**Calculated density of states near the Fermi level and substitution energy of sulfur-doped crystals**

Shown below are 15 sulfur-doped crystals with their density of states near the Fermi level and substitution energy. All values were calculated with PBEsol using GPAW.

```json
[
  {"crystal": "MgZrSb2", "crystal structure": "R-3m", "defect": "S-doped, cell of 28 atoms", "DOS within 0.4 eV of the Fermi level (states/eV per atom)": 0.456, "substitution energy (eV)": -1.757},
  {"crystal": "Ca2SnPCl3", "crystal structure": "P4/mmm", "defect": "S-doped, cell of 28 atoms", "DOS within 0.4 eV of the Fermi level (states/eV per atom)": 0.164, "substitution energy (eV)": -0.994},
  {"crystal": "Zr3HfCN3", "crystal structure": "R3m", "defect": "S-doped, cell of 32 atoms", "DOS within 0.4 eV of the Fermi level (states/eV per atom)": 0.267, "substitution energy (eV)": 1.937},
  {"crystal": "In3AsPN", "crystal structure": "P3m1", "defect": "S-doped, cell of 24 atoms", "DOS within 0.4 eV of the Fermi level (states/eV per atom)": 0.122, "substitution energy (eV)": -0.771},
  {"crystal": "TaNb5C6", "crystal structure": "R32", "defect": "S-doped, cell of 24 atoms", "DOS within 0.4 eV of the Fermi level (states/eV per atom)": 0.465, "substitution energy (eV)": 0.615},
  {"crystal": "ZrTaCN", "crystal structure": "P4/mmm", "defect": "S-doped, cell of 32 atoms", "DOS within 0.4 eV of the Fermi level (states/eV per atom)": 0.325, "substitution energy (eV)": 2.585},
  {"crystal": "ZrN", "crystal structure": "rock salt", "defect": "S-doped, cell of 32 atoms", "DOS within 0.4 eV of the Fermi level (states/eV per atom)": 0.318, "substitution energy (eV)": 2.333},
  {"crystal": "In2TeSe", "crystal structure": "R-3m", "defect": "S-doped, cell of 28 atoms", "DOS within 0.4 eV of the Fermi level (states/eV per atom)": 0.465, "substitution energy (eV)": 0.054},
  {"crystal": "Si4Ge3C", "crystal structure": "Amm2", "defect": "S-doped, cell of 32 atoms", "DOS within 0.4 eV of the Fermi level (states/eV per atom)": 0.117, "substitution energy (eV)": -2.897},
  {"crystal": "NiTeSe", "crystal structure": "P3m1", "defect": "S-doped, cell of 27 atoms", "DOS within 0.4 eV of the Fermi level (states/eV per atom)": 0.480, "substitution energy (eV)": -0.027},
  {"crystal": "In2SbP", "crystal structure": "R3m", "defect": "S-doped, cell of 28 atoms", "DOS within 0.4 eV of the Fermi level (states/eV per atom)": 0.122, "substitution energy (eV)": -0.669},
  {"crystal": "Mn6Ni16P7", "crystal structure": "Fm-3m", "defect": "S-doped, cell of 29 atoms", "DOS within 0.4 eV of the Fermi level (states/eV per atom)": 0.478, "substitution energy (eV)": 0.908},
  {"crystal": "Ti4AlInC2", "crystal structure": "P-6m2", "defect": "S-doped, cell of 32 atoms", "DOS within 0.4 eV of the Fermi level (states/eV per atom)": 0.425, "substitution energy (eV)": -0.285},
  {"crystal": "Zr2AlC", "crystal structure": "P6_3/mmc", "defect": "S-doped, cell of 32 atoms", "DOS within 0.4 eV of the Fermi level (states/eV per atom)": 0.422, "substitution energy (eV)": -1.045},
  {"crystal": "HfN", "crystal structure": "rock salt", "defect": "S-doped, cell of 32 atoms", "DOS within 0.4 eV of the Fermi level (states/eV per atom)": 0.298, "substitution energy (eV)": 2.885}
]
```

The highest density of states near the Fermi level in the table belongs to S-doped NiTeSe (0.480 states/eV per atom), the lowest to S-doped Si4Ge3C (0.117 states/eV per atom). There is no obvious connection here between the substitution energy and the density of states near the Fermi level. Grouping the table shows a mean density of states near the Fermi level of 0.222 states/eV per atom among the 4 crystals that contain phosphorus and of 0.367 states/eV per atom among the remainder.

Defect energies here are for neutral defects, with atoms exchanged with the pure elements.